Listed here are 10 crystals that contain calcium together with their minimum optical phonon frequency, Young's modulus and maximum zone-centre phonon frequency without LO shift, as calculated in VASP at the LDA level.

| crystal | structure | min. optical phonon at Γ (cm⁻¹) | Young's modulus (GPa) | max. phonon at Γ, no LO shift (cm⁻¹) |
|---|---|---|---|---|
| BaCa2Sb2 | P-3m1 | 72.95 | 47 | 188 |
| Ca2AsI | R-3m | 69.56 | 59 | 237 |
| Ca2PI | R-3m | 78.46 | 64 | 264 |
| CaClF | P4/nmm | 155.88 | 92 | 358 |
| CaHfSi2 | Amm2 | 162.67 | 172 | 401 |
| CaZrO3 | P3m1 | 172.90 | 132 | 630 |
| CaMg4O5 | Immm | 154.03 | 281 | 642 |
| Ca2ZrSnO6 | P4/mmm | -234.28 | 231 | 873 |
| CaCdSi2O6 | C2/c | 74.42 | 122 | 1057 |
| CaMgFeH6 | F-43m | 189.46 | 133 | 1838 |

The Young's modulus is highest for CaMg4O5, at 281 GPa, and lowest for BaCa2Sb2, at 47 GPa. Where the Young's modulus is higher, the maximum zone-centre phonon frequency without LO shift is usually higher too, although the relation is not strict.

CaHfSi2 does not follow this pattern: its Young's modulus is higher than that of CaCdSi2O6 (172 GPa against 122 GPa), yet its maximum zone-centre phonon frequency without LO shift is lower (401 cm⁻¹ against 1057 cm⁻¹). Splitting the table, the 4 crystals that contain oxygen give a mean Young's modulus of 192 GPa, while the others give 94 GPa. Where a phonon frequency is shown with a minus sign, it is imaginary, and the structure cannot be regarded as stable in this form.